For 8 crystals of space group I4mm that contain nitrogen we have calculated the formation energy and lattice parameter a with PBE, and the runs were done in CP2K. The results are tabulated below. The mean atomic mass is not a calculated result. It follows directly from the formula.

```
crystal,formation energy (eV/atom),a (Å),mean atomic mass (u)
NbMo2CN2,-0.3814,3.03,54
YAlInN3,-0.7014,3.34,45
YScInN3,-1.1078,3.35,48
Hf2Nb2MoN5,-1.2198,3.14,71
Zr2NbCN2,-1.3188,3.23,53
Ti2NbCN2,-1.3216,3.06,38
Hf2TiNb2N5,-1.5285,3.14,66
ZrHf2Nb2N5,-1.5644,3.18,70
```

Lattice parameter a runs from 3.03 Å for NbMo2CN2 up to 3.35 Å for YScInN3. Lattice parameter a and mean atomic mass do not appear to be connected in any clear way across these crystals. The 3 crystals that contain carbon have a mean lattice parameter a of 3.11 Å, against 3.23 Å for the others.